### Carbon vacancies: defect formation energy and density of states near the Fermi level

The table lists defect formation energy and density of states near the Fermi level for 17 carbon vacancies, calculated with PBE in GPAW.

```
crystal     crystal structure                                                     defect  defect formation energy (eV)  DOS within 0.4 eV of the Fermi level (states/eV per atom)
Ti8C5                    R-3m                  C vacancy (site 3 of 3), cell of 25 atoms                          -0.1                                                      0.598
Nb2GaC               P6_3/mmc                                C vacancy, cell of 31 atoms                           2.6                                                      0.484
Ta4C3                     R3m                  C vacancy (site 1 of 3), cell of 27 atoms                           2.0                                                      0.413
Ti4CN3                   Cmmm                                C vacancy, cell of 31 atoms                           1.0                                                      0.391
NbC                 rock salt                                C vacancy, cell of 31 atoms                          -1.1                                                      0.382
TaSiC2                 P6_3mc        C vacancy (next to 1 Si and 3 Ta), cell of 31 atoms                           1.0                                                      0.354
HfTi2MoC4                P2/m  C vacancy (next to 1 Hf, 2 Mo and 3 Ti), cell of 31 atoms                          -0.3                                                      0.317
TaSi3C4                  P3m1                  C vacancy (site 2 of 4), cell of 31 atoms                           2.1                                                      0.303
Hf2Ta3C5                 C2/m                  C vacancy (site 1 of 3), cell of 29 atoms                           0.8                                                      0.274
Zr4MoC5                  R-3m                  C vacancy (site 3 of 3), cell of 29 atoms                          -0.7                                                      0.242
Si7C                     Amm2                                C vacancy, cell of 31 atoms                           1.0                                                      0.209
Ge5C                     C2/m                                C vacancy, cell of 23 atoms                           1.1                                                      0.195
Si5Ge2SnC4               P3m1                  C vacancy (site 3 of 4), cell of 35 atoms                           1.9                                                      0.189
Si5Ge2C                    Pm                                C vacancy, cell of 31 atoms                          -1.4                                                      0.170
ZrHf4C5                  R-3m                  C vacancy (site 1 of 3), cell of 29 atoms                           1.0                                                      0.153
SiGe4C5                    Cm                  C vacancy (site 2 of 5), cell of 29 atoms                           1.2                                                      0.140
Hf2Al4C5                 R-3m        C vacancy (next to 3 Al and 3 Hf), cell of 32 atoms                           1.1                                                      0.135
```

In this table, defect formation energy and density of states near the Fermi level show no clear relation to each other.

The defects are neutral, and their energies are for atoms exchanged with the pure elements.